**Elastic constant C12, minimum optical phonon frequency, elastic constant C13 and elastic constant C44 of crystals that contain magnesium**

We calculate the elastic constant C12, minimum optical phonon frequency, elastic constant C13 and elastic constant C44 of 12 crystals that contain magnesium with MACE-MPA-0+D3(BJ), using MACE, and collect the results in the table below.

| crystal | C12 (GPa) | min. optical phonon at Γ (cm⁻¹) | C13 (GPa) | C44 (GPa) |
|---|---|---|---|---|
| Mg2PbI6 (R3m) | 14.31 | 15 | 7.3 | 6.15 |
| MgPbO2 (P4mm) | 92.03 | 174 | 20.2 | 6.69 |
| Mg2AsCl (P3m1) | 44.67 | 83 | 29.0 | 9.47 |
| MgCd4Te2Se3 (R3m) | 33.53 | 20 | 29.1 | 10.11 |
| MgSn5O6 (P4mm) | 82.74 | 28 | 29.3 | 10.86 |
| MgZnCd2S4 (P3m1) | 52.04 | 28 | 42.9 | 12.49 |
| MgZnCdS3 (P3m1) | 48.83 | 39 | 43.6 | 14.90 |
| Mg3ZnSe4 (P3m1) | 44.04 | 38 | 34.2 | 15.11 |
| MgZnCdO3 (P3m1) | 80.51 | 50 | 80.1 | 20.95 |
| LiMg2AlSe4 (I-42m) | 36.77 | 72 | 40.6 | 27.60 |
| Mg3BeO4 (P3m1) | 178.14 | 104 | 92.8 | 46.80 |
| MgSc2SiO6 (P-6m2) | 189.01 | -63 | 122.2 | 110.81 |

Across the table, the elastic constant C12 does not follow the minimum optical phonon frequency in any clear way. We mark imaginary frequencies with a minus sign in the phonon table. Their presence shows that this form of the structure is not stable.